The following table covers 10 crystals of space group P4/mmm. The maximum atomic spin moment, mean nearest-neighbour distance and density given there were calculated in VASP 6.6.1 with r2SCAN.

```
crystal    max. spin moment of an atom (μB)  mean nearest-neighbour distance (Å)  density (g/cm³)
PrLuSn6                                2.18                                 3.28              8.2
AuRh                                   1.05                                 2.80             15.8
FeNi6Pd                                3.12                                 2.48              9.4
Fe3Co2Ni                               3.05                                 2.45              8.3
ZrVN2                                  1.91                                 2.22              6.5
HfCrN2                                 3.02                                 2.19             10.2
KLaRu2O6                               1.40                                 2.12              6.5
Sr2NbFeO6                              4.02                                 2.11              5.5
SrNiO2                                 0.90                                 2.09              5.7
Y2TiAlO6                               0.59                                 2.02              5.4
```

Of the crystals in the table, AuRh has the highest density, at 15.8 g/cm³, and Y2TiAlO6 has the lowest density, at 5.4 g/cm³. The density and the mean nearest-neighbour distance tend to rise together: crystals with a higher density mostly show a larger mean nearest-neighbour distance. This does not hold for HfCrN2 and PrLuSn6. The density of HfCrN2 is higher, at 10.2 g/cm³ against 8.2 g/cm³, but its mean nearest-neighbour distance is smaller, at 2.19 Å against 3.28 Å. For PrLuSn6 and Fe3Co2Ni, the density hardly differs (8.2 g/cm³ against 8.3 g/cm³), while the mean nearest-neighbour distance differs clearly (3.28 Å against 2.45 Å).